# Calculated band gap and layer spacing of sheets that contain oxygen

Listed in the table are the band gap and layer spacing of 14 sheets that contain oxygen, computed with PBE+D3(BJ) using the VASP 6.6.1 code.

```
crystal                 form  band gap (eV)  layer spacing (Å)
AsPO4               3 layers            4.1               4.17
MgZnH4O4            2 layers            2.6               4.60
TaNbO4              2 layers            0.0               4.93
SnPbO2              3 layers            0.9               4.99
SnO2      parallel, O over O            2.3               5.20
NbSeO               2 layers            0.0               5.66
TaNbS2O2            2 layers            0.0               5.72
ZrMo2O8             3 layers            3.2               5.95
LiPH2O2             2 layers            5.3               6.03
ScGaO3              2 layers            0.0               6.95
TiClO               2 layers            0.0               7.54
VBrO                2 layers            0.0               8.35
YIO                 3 layers            3.5               9.13
SrBi2O4             2 layers            2.5               9.60
```

It helps to split the table in two. Of the crystals, 3 contain niobium, and their mean band gap is 0.0 eV, whereas the other crystals have a mean of 2.2 eV. If you compare the band gap with the layer spacing crystal by crystal, no clear trend appears.